## Computed density, formation energy and density of states near the Fermi level for crystals that contain tin

We ran PBEsol calculations in VASP for 11 crystals that contain tin. The table shows the resulting density, formation energy and density of states near the Fermi level. The column with mean atomic mass needs no calculation. The formula fixes it.

```
crystal     structure  density (g/cm³)  mean atomic mass (u)  formation energy (eV/atom)  DOS within 0.2 eV of the Fermi level (states/eV per atom)
NiCu2Sn          Amm2            9.507                    76                     -0.0964                                                      0.435
Zr2Ge2SnC       I-4m2            5.458                    76                      0.0289                                                      0.425
MgSn2As2         R-3m            5.785                    82                     -0.2490                                                      0.264
GeSn         wurtzite            5.576                    96                      0.0435                                                      0.040
MgSn2Sb2         R-3m            6.058                   101                     -0.1247                                                      0.281
SrCdSn2          Amm2            6.148                   109                     -0.2835                                                      0.379
Pd3Sn            Pmmn           11.595                   109                     -0.5166                                                      0.378
Ge2SnPb         P-4m2            6.512                   118                      0.1634                                                      0.113
CuAgPtSn        F-43m           12.590                   121                     -0.1361                                                      0.328
NiCuAu2Sn2       Immm           12.070                   126                     -0.1457                                                      0.428
In4Au3Sn2       P-3m1            9.967                   143                     -0.2247                                                      0.350
```

Of all crystals here, CuAgPtSn has the highest density (12.590 g/cm³) and Zr2Ge2SnC the lowest density (5.458 g/cm³). Crystals with a higher density mostly have a higher mean atomic mass as well.

Not all crystals follow this. NiCu2Sn has a higher density than MgSn2Sb2, 9.507 g/cm³ against 6.058 g/cm³. Its mean atomic mass, 76 u, is still lower than the 101 u of MgSn2Sb2. Although its atoms are heavier, MgSn2Sb2 is less dense than NiCu2Sn. Its volume per atom is 27.70 Å³, against 13.30 Å³ for NiCu2Sn. Since density is mass per atom over volume per atom, this explains it. Of the crystals, 3 contain copper. Their mean density is 11.389 g/cm³, against 7.137 g/cm³ for the others.